# Computed surface energy and electron affinity for films that contain barium

The table below lists 14 films that contain barium with their surface energy and electron affinity, all calculated with r2SCAN in the unnamed plane-wave code.

| crystal | crystal structure | film | surface energy (J/m²) | electron affinity (eV) |
|---|---|---|---|---|
| BaNiF6(11-20) | R-3m | 11.0 Å | 0.298 | 7.1 |
| BaRu2O6(11-20) | P-31m | 5.3 Å | 0.555 | 4.7 |
| BaSb2O6(11-20) | P-31m | 8.1 Å | 1.201 | 4.4 |
| BaSe2(010) | C2/c | 7.2 Å | 0.622 | 2.9 |
| BaAgSeF(100) | P4/nmm | 4.3 Å | 0.596 | 2.7 |
| Ba2Sn3O8(110) | C2/m | 11.4 Å | 0.859 | 2.5 |
| Ba2CdAs2(100) | Cmc2_1 | 6.8 Å | 0.810 | 2.5 |
| BaSrZn2S2O2(010) | Amm2 | 7.7 Å | 0.793 | 2.4 |
| BaCl2(10-10) | P-62m | 20.7 Å | 0.320 | 2.0 |
| BaSe(110) | rock salt | 9.3 Å | 0.655 | 1.8 |
| Ba2Cu2O3(100) | C2/m | 12.9 Å | 0.553 | 1.4 |
| Ba4P2O(110) | Cmce | 9.7 Å | 0.602 | 1.3 |
| BaSrO2(11-20) | R-3m | 5.7 Å | 1.216 | 1.3 |
| BaO(001) | rock salt | 8.2 Å | 0.436 | 0.8 |

I could not find a consistent link between the electron affinity and the surface energy in these data. The electron affinity ranges from 0.8 eV for BaO(001) up to 7.1 eV for BaNiF6(11-20).